Maximum zone-centre phonon frequency without LO shift and density of crystals that contain silicon, a worked exercise

Consider the following 9 crystals that contain silicon. Their maximum zone-centre phonon frequency without LO shift and density were calculated using VASP at the PBEsol level, and the results are given in the table. We should add that the mean atomic mass comes from the formula of each crystal rather than from the calculations.

```
crystal            mean atomic mass (u)  max. phonon at Γ, no LO shift (cm⁻¹)  density (g/cm³)
Ta3Si (Pm-3n)                    142.73                                 263.9            14.51
CoPtSi4 (P4/mmm)                  61.06                                 418.6             7.20
Ni7Si4 (P-6m2)                    47.56                                 433.3             7.08
SiGe (P-6m2)                      50.36                                 462.1             3.94
ScCo2Si2 (I4/mmm)                 43.80                                 490.4             5.49
FeNiSi2 (Pmn2_1)                  42.68                                 497.0             6.17
Si5GeC6 (P3m1)                    23.76                                 920.3             3.72
Zr2TiSiO8 (I-4m2)                 32.20                                 947.8             4.62
Si2CO6 (C2)                       18.24                                1165.7             2.92
```

The highest maximum zone-centre phonon frequency without LO shift in the table belongs to Si2CO6, at 1165.7 cm⁻¹, and the lowest to Ta3Si, at 263.9 cm⁻¹. The maximum zone-centre phonon frequency without LO shift and the mean atomic mass broadly move in opposite directions: the crystals with a higher maximum zone-centre phonon frequency without LO shift are, for the most part, those with a lower mean atomic mass. This does not hold for every pair. Although the maximum zone-centre phonon frequency without LO shift of SiGe (462.1 cm⁻¹) is higher than that of Ni7Si4 (433.3 cm⁻¹), the mean atomic mass of SiGe is higher: 50.36 u against 47.56 u.